# Crystals of space group P2/m: volume per atom and density

VASP was used with optB86b-vdW to calculate volume per atom and density. The calculations cover 14 crystals of space group P2/m. The table below gives the results. The mean atomic mass is fixed by the composition. The calculations play no part in it.

<table>
<tr><th>crystal</th><th>volume per atom (Å³)</th><th>density (g/cm³)</th><th>mean atomic mass (u)</th></tr>
<tr><td>Si3GeO8</td><td>8.326</td><td>4.735</td><td>23.7</td></tr>
<tr><td>ZrTiSi2</td><td>16.194</td><td>5.006</td><td>48.8</td></tr>
<tr><td>Si2GeSnO8</td><td>9.374</td><td>5.543</td><td>31.3</td></tr>
<tr><td>ZrTiC2</td><td>11.954</td><td>5.665</td><td>40.8</td></tr>
<tr><td>ZrHfSe4</td><td>25.014</td><td>6.479</td><td>97.6</td></tr>
<tr><td>Ti2NbMoC4</td><td>10.423</td><td>6.624</td><td>41.6</td></tr>
<tr><td>ZrTiGe2</td><td>17.662</td><td>6.684</td><td>71.1</td></tr>
<tr><td>HfPtS4</td><td>20.341</td><td>6.828</td><td>83.6</td></tr>
<tr><td>Bi4Te4SeS</td><td>32.125</td><td>7.533</td><td>145.7</td></tr>
<tr><td>FeCo2Pd</td><td>12.084</td><td>9.624</td><td>70.0</td></tr>
<tr><td>ZrHfCN</td><td>12.229</td><td>10.039</td><td>73.9</td></tr>
<tr><td>TaNbMo2</td><td>16.577</td><td>11.664</td><td>116.4</td></tr>
<tr><td>FeCo2Pt</td><td>12.275</td><td>12.472</td><td>92.2</td></tr>
<tr><td>TaWMo2</td><td>16.164</td><td>14.297</td><td>139.2</td></tr>
</table>

As a rule, the volume per atom is larger in crystals whose mean atomic mass is higher. Compare TaWMo2 with HfPtS4. The mean atomic mass is 139.2 u for TaWMo2 and 83.6 u for HfPtS4, so it is higher for TaWMo2. The volume per atom is 16.164 Å³ for TaWMo2 and 20.341 Å³ for HfPtS4, which is smaller for TaWMo2. Going down the group in the series ZrTiC2 11.954 Å³, ZrTiSi2 16.194 Å³, ZrTiGe2 17.662 Å³, the volume per atom increases at every step. The volume per atom is largest for Bi4Te4SeS (32.125 Å³) and smallest for Si3GeO8 (8.326 Å³). Of the crystals in the table, 3 contain silicon. Their mean volume per atom is 11.298 Å³. For the rest the mean is 16.986 Å³. These calculations do not show whether all of the crystals can be made. Some of them exist only on paper.